# Table of maximum atomic spin moment and extinction coefficient at 193 nm for crystals that contain titanium

Listed are 6 crystals that contain titanium with their maximum atomic spin moment and extinction coefficient at 193 nm, each calculated with PBEsol in VASP.

| crystal | structure | max. spin moment of an atom (μB) | extinction coefficient at 193 nm |
|---|---|---|---|
| LaTiAl2O6 | P-3m1 | 0.9 | 0.936 |
| Ti2FeNiO6 | R3 | 3.6 | 1.206 |
| TiSnH6 | Fm-3m | 1.3 | 1.676 |
| TiAlAg6 | Pmm2 | 0.3 | 1.719 |
| TiCoGe | P-62m | 0.1 | 1.966 |
| Ti2Cu3 | P4/nmm | 0.2 | 2.351 |

Of the crystals listed, Ti2Cu3 has the highest extinction coefficient at 193 nm, at 2.351, and LaTiAl2O6 the lowest extinction coefficient at 193 nm, at 0.936. As a tendency, crystals whose maximum atomic spin moment is larger have a lower extinction coefficient at 193 nm. An exception is Ti2FeNiO6: its maximum atomic spin moment is larger than that of LaTiAl2O6 (3.6 μB against 0.9 μB), yet its extinction coefficient at 193 nm is higher (1.206 against 0.936).